# Computed band gap, ionisation energy and electron affinity across films that contain aluminium

We report the band gap, ionisation energy and electron affinity of 7 films that contain aluminium, calculated at the WC level with PySCF. Prior to these calculations, the geometries were relaxed using PBE.

```
crystal,crystal structure,film,band gap (eV),ionisation energy (eV),electron affinity (eV)
Al2In2SbP3(11-20),–,"8 Å, Sb at the surface",1.29,5.1,3.828
AlInP2(11-20),–,"8 Å, P at the surface",1.46,5.6,4.121
Al2O3(0001),R-3c,6.6 Å,5.00,6.9,1.931
AlBAs2(11-20),–,"9 Å, As at the surface",0.38,4.9,4.550
Al5B5As8P2(11-20),–,"9 Å, P at the surface",0.34,5.0,4.705
AlInSbP(11-20),P3m1,4.3 Å,1.51,5.4,3.874
Al5B5Sb2As8(11-20),–,"9 Å, Sb at the surface",0.38,4.8,4.381
```

A larger electron affinity mostly goes with a smaller band gap, though not in every case. An exception is AlInP2(11-20), whose electron affinity of 4.121 eV exceeds that of Al2In2SbP3(11-20) (3.828 eV), yet whose band gap (1.46 eV) is larger than that of Al2In2SbP3(11-20) (1.29 eV). Across the set, electron affinity spans 1.931 eV (Al2O3(0001)) to 4.705 eV (Al5B5As8P2(11-20)).